PBE calculations in VASP 6.6.1 give the transverse speed of sound and refractive index of the 19 crystals that contain hydrogen listed here.

| crystal | transverse speed of sound (km/s) | long-wavelength refractive index |
|---|---|---|
| CsKSnH6O6 (R3) | 1.35 | 1.66 |
| Rb2KScH6 (Fm-3m) | 2.36 | 1.74 |
| Sr4H4BrCl3 (I4mm) | 2.38 | 1.90 |
| LiH (rock salt) | 7.23 | 2.10 |
| CsRbNa2H4O4 (Cm) | 1.35 | 1.49 |
| NaLiSiH6 (F-43m) | 4.14 | 1.83 |
| KPH2 (P2_1/m) | 1.66 | 1.78 |
| CsRb3H2Br2 (I4/mmm) | 1.50 | 1.62 |
| NaLiPtH4 (I-4m2) | 1.53 | 1.97 |
| Sr4H4Br3Cl (I4mm) | 2.14 | 1.94 |
| RbH (rock salt) | 1.82 | 1.67 |
| AlHO2 (Pmn2_1) | 6.23 | 1.79 |
| NaH (rock salt) | 3.73 | 1.77 |
| LiAgH2 (Pmn2_1) | 2.21 | 2.51 |
| Cs2SnH6O6 (R-3) | 1.10 | 1.66 |
| YGaH2O4 (Pm) | 2.96 | 1.97 |
| CaMgHN (I4_1md) | 4.75 | 2.45 |
| AgHF2 (R-3m) | 1.08 | 1.53 |
| NaLi3H4 (Pmmm) | 5.53 | 1.96 |

The refractive index is highest for LiAgH2 and lowest for CsRbNa2H4O4, at 2.51 and 1.49. Crystals with a higher refractive index mostly have a higher transverse speed of sound as well. Compare LiAgH2 with AlHO2: refractive index 2.51 against 1.79, transverse speed of sound 2.21 km/s against 6.23 km/s. The refractive index of LiAgH2 is higher, and still its transverse speed of sound is lower. NaLiPtH4 is a further exception: its refractive index is higher than that of NaH (1.97 against 1.77), yet its transverse speed of sound is lower (1.53 km/s against 3.73 km/s).